The rows hold 15 films with (11-20) faces. Their surface energy, density of states near the Fermi level and band gap are calculated values, obtained with r2SCAN in VASP.

| crystal | crystal structure | film | surface energy (J/m²) | DOS within 0.2 eV of the Fermi level (states/eV per atom) | band gap (eV) |
|---|---|---|---|---|---|
| ScTe(11-20) | NiAs type | 18.2 Å | 0.7 | 0.72 | 0.0 |
| InNiAg(11-20) | P3m1 | 4.4 Å | 0.9 | 0.61 | 0.0 |
| CoPtO2(11-20) | R-3m | 8.4 Å | 1.7 | 0.35 | 0.0 |
| ScBC(11-20) | P6_3/mmc | 4.4 Å | 2.2 | 0.44 | 0.0 |
| HfTaN2(11-20) | P-6m2 | 4.5 Å | 2.5 | 0.65 | 0.0 |
| ZrTiC2(11-20) | R-3m | 8.0 Å | 3.5 | 0.37 | 0.0 |
| Ba2N(11-20) | R-3m | 9.8 Å | 0.3 | 0.42 | 0.0 |
| RuO3(11-20) | P6_322 | 11.8 Å | 0.7 | 0.45 | 0.0 |
| Ca2N(11-20) | R-3m | 9.0 Å | 1.0 | 0.29 | 0.0 |
| Al3CuAg(11-20) | P3m1 | 6.3 Å | 0.9 | 0.26 | 0.0 |
| Ag(11-20) | R-3m | 5.7 Å | 1.1 | 0.35 | 0.0 |
| Zr2Ti2C3N(11-20) | R-3m | 7.9 Å | 3.1 | 0.27 | 0.0 |
| BaHfAs2(11-20) | R-3m | 6.0 Å | 0.9 | 0.53 | 0.0 |
| TiTaC(11-20) | P3m1 | 6.1 Å | 3.2 | 0.74 | 0.0 |
| HfBe2(11-20) | P6/mmm | 9.4 Å | 2.8 | 0.89 | 0.0 |

The surface energy does not follow the density of states near the Fermi level in any clear way.